The table below lists the mean nearest-neighbour distance, density and shear modulus of 8 crystals that contain scandium, calculated with PET-OMAD-S in UPET 0.3.1. Not all of the crystals considered need be obtainable in practice. Calculations of this kind do not decide the matter, and some exist only on paper.

```
crystal,mean nearest-neighbour distance (Å),density (g/cm³),shear modulus (GPa)
La2Sc2SiPb (I4mm),3.002,6.28,20.72
YSc3Cu4 (Im-3m),2.829,5.69,38.25
ScNbSiGeTe8 (Cm),2.714,6.40,18.77
Sc4Zn4Cd2PdPt (Cm),2.698,7.74,44.85
ScNbSi2 (Pmn2_1),2.527,4.99,82.60
La2Sc3N5 (Immm),2.262,5.87,83.19
Sc10GaInN12 (C2/m),2.206,4.99,137.43
ScAl2InN4 (P2/m),2.107,5.57,140.15
```

Of the crystals in the table, ScAl2InN4 has the highest shear modulus (140.15 GPa) and ScNbSiGeTe8 the lowest (18.77 GPa). The mean nearest-neighbour distance and the shear modulus tend to move in opposite directions: where the mean nearest-neighbour distance is larger, the shear modulus is mostly lower. La2Sc2SiPb and ScNbSiGeTe8 run against this tendency. La2Sc2SiPb has the larger mean nearest-neighbour distance of the two (3.002 Å against 2.714 Å), yet its shear modulus is higher (20.72 GPa against 18.77 GPa). Averaged over the 3 crystals that contain nitrogen, the shear modulus is 120.26 GPa. For the others the average is 41.04 GPa.